Densities of states near the Fermi level of crystals of space group Pm

Here are 9 crystals of space group Pm. We calculated their densities of states near the Fermi level with WC, using Quantum ESPRESSO. One thing to know: the crystal structures came from an earlier relaxation with PBE. Don't count the mean atomic mass as a result. It comes from the formula alone.

```
crystal,DOS within 0.2 eV of the Fermi level (states/eV per atom),mean atomic mass (u)
NiPtIr2Ge4,0.198,116
NiPt3Si3Ge,0.274,100
NiPd2PtSi4,0.279,72
In3Ag2AuSn2,0.354,124
Nb2Ni2Si3Ge,0.458,58
Ti3TaSi4,0.479,55
Ti3NbSi4,0.483,44
Ti3VSi4,0.548,38
Ti2Ni2Si3Ge,0.625,46
```

The density of states near the Fermi level runs from 0.198 states/eV per atom for NiPtIr2Ge4 up to 0.625 states/eV per atom for Ti2Ni2Si3Ge. Now compare the density of states near the Fermi level with the mean atomic mass. A higher density of states near the Fermi level mostly comes with a lower mean atomic mass. Here's an exception. The density of states near the Fermi level of In3Ag2AuSn2, 0.354 states/eV per atom, is higher than the 0.274 states/eV per atom of NiPt3Si3Ge. Even so, the mean atomic mass of In3Ag2AuSn2 is higher: 124 u, where NiPt3Si3Ge has 100 u. Look at Ti3VSi4 0.548 states/eV per atom, Ti3NbSi4 0.483 states/eV per atom, Ti3TaSi4 0.479 states/eV per atom. One element walking down its group. The density of states near the Fermi level keeps going down. Now group them. Crystals that contain platinum: 3 of them, mean density of states near the Fermi level 0.250 states/eV per atom. All the others: mean density of states near the Fermi level 0.491 states/eV per atom.